This table lists the maximum shift of a host atom and density of states near the Fermi level of 14 point defects in crystals that contain nitrogen, calculated with r2SCAN in VASP.

```
crystal     crystal structure                                              defect  max. shift of a host atom (Å)  DOS within 0.4 eV of the Fermi level (states/eV per atom)
Al3Ga3PN5                P3m1                   Al interstitial, cell of 37 atoms                          1.066                                                        0.1
Ca6SiBiN2               Fm-3m                        Ca vacancy, cell of 39 atoms                          0.164                                                        0.6
ZrTiN2                   Cmmm          Ti vacancy (site 2 of 2), cell of 31 atoms                          0.147                                                        0.3
TaMoCN                  P-6m2                         C vacancy, cell of 31 atoms                          0.143                                                        0.4
Hf2Ti4C3N3                 Cm  Hf vacancy (next to 2 C and 4 N), cell of 35 atoms                          0.142                                                        0.2
ZrHf3C2N2                Pmm2          Hf vacancy (site 3 of 3), cell of 31 atoms                          0.138                                                        0.1
HfTi5N6                  P2/m          Ti vacancy (site 3 of 3), cell of 23 atoms                          0.116                                                        0.4
Hf4C3N                  Pm-3m                         N vacancy, cell of 31 atoms                          0.082                                                        0.2
ScN                 rock salt                         N vacancy, cell of 31 atoms                          0.073                                                        0.1
ZrNbCN                 P4/mmm                         N vacancy, cell of 31 atoms                          0.071                                                        0.4
Nb2CN                    R-3m                         C vacancy, cell of 27 atoms                          0.067                                                        0.3
Zr2Hf2CN3                R-3m                         C vacancy, cell of 31 atoms                          0.064                                                        0.3
TiNbCN                 P4/mmm                   N-on-C antisite, cell of 32 atoms                          0.057                                                        0.4
HfTi2N3                I4/mmm                 Ti-on-Hf antisite, cell of 30 atoms                          0.037                                                        0.4
```

At 1.066 Å, the maximum shift of a host atom of the Al interstitial in Al3Ga3PN5 is the largest maximum shift of a host atom here. The smallest maximum shift of a host atom is that of the Ti-on-Hf antisite in HfTi2N3, at 0.037 Å. For this set, the maximum shift of a host atom and the density of states near the Fermi level look largely unrelated.